The entries of the following table give the formation energy and elastic constant C11 of 9 crystals of space group Fm-3m, as computed with PBE in VASP.

| crystal | formation energy (eV/atom) | C11 (GPa) |
|---|---|---|
| CaTa2O6 | -2.936 | 456 |
| K2NaCrF6 | -2.842 | 87 |
| Rb2TaNbO6 | -2.515 | 371 |
| Ba2MgTeO6 | -2.296 | 178 |
| K2ReCl6 | -1.304 | 19 |
| Cs2AgAsCl6 | -1.237 | 36 |
| Ba3Sb | -0.302 | 8 |
| PrMg3 | -0.048 | 61 |
| Mg7Ti | 0.083 | 55 |

- The formation energy ranges from -2.936 eV/atom for CaTa2O6 to 0.083 eV/atom for Mg7Ti.
- The formation energy and the elastic constant C11 broadly move in opposite directions. Where the formation energy is higher, the elastic constant C11 is usually lower.
- A counterexample is provided by PrMg3, whose formation energy of -0.048 eV/atom is higher than the -1.304 eV/atom of K2ReCl6, while its elastic constant C11 of 61 GPa is higher than that of K2ReCl6, which is 19 GPa.
- The 3 crystals that contain oxygen have a mean formation energy of -2.582 eV/atom, while the mean for the remaining crystals is -0.942 eV/atom.